**Crystals that contain titanium: Sommerfeld coefficient and maximum instantaneous d-shell moment**

For 13 crystals that contain titanium we computed the Sommerfeld coefficient and maximum instantaneous d-shell moment with PBEsol+DMFT in w2dynamics, and the results are collected in the table. Before these calculations, the structures had already been relaxed with r2SCAN. The DMFT results are for the paramagnetic state at 600 K. Unlike the other columns, the mean atomic mass needs no calculation. It follows from the formula.

```
crystal	structure	Sommerfeld coefficient γ (mJ/(K²·mol of atoms))	max. instantaneous moment of a d shell (μB)	mean atomic mass (u)
TiCu2	Cmcm	1.44	1.69	58.3
Ti6InSn	Pm-3	5.36	1.69	65.1
Ti2Cu	I4/mmm	1.31	1.67	53.1
Ti2Pd	I4/mmm	1.69	1.66	67.4
Ti2AlW	P4_2/mmc	4.86	1.65	76.6
TiAl2Pt	P4/mmm	0.87	1.63	74.2
TiZnH6	R-3m	0.88	1.61	14.9
Ti2WSi2	P4/mbm	0.85	1.61	67.1
Ti2GeC	P6_3/mmc	1.26	1.56	45.1
Ti2AlC	R-3m	0.86	1.55	33.7
TiSe2	I4_1/amd	0.51	1.50	68.6
BaSrTiNbO6	F-43m	0.85	1.43	46.2
TiBiO3	R-3c	1.40	1.28	61.0
```

If you compare two crystals from the table, the one with the larger Sommerfeld coefficient usually also has the larger maximum instantaneous d-shell moment. The tendency does not hold for TiBiO3 and Ti2WSi2. The Sommerfeld coefficient of TiBiO3 is larger, 1.40 mJ/(K²·mol of atoms) compared with 0.85 mJ/(K²·mol of atoms), but its maximum instantaneous d-shell moment, 1.28 μB, is smaller than that of Ti2WSi2, 1.61 μB.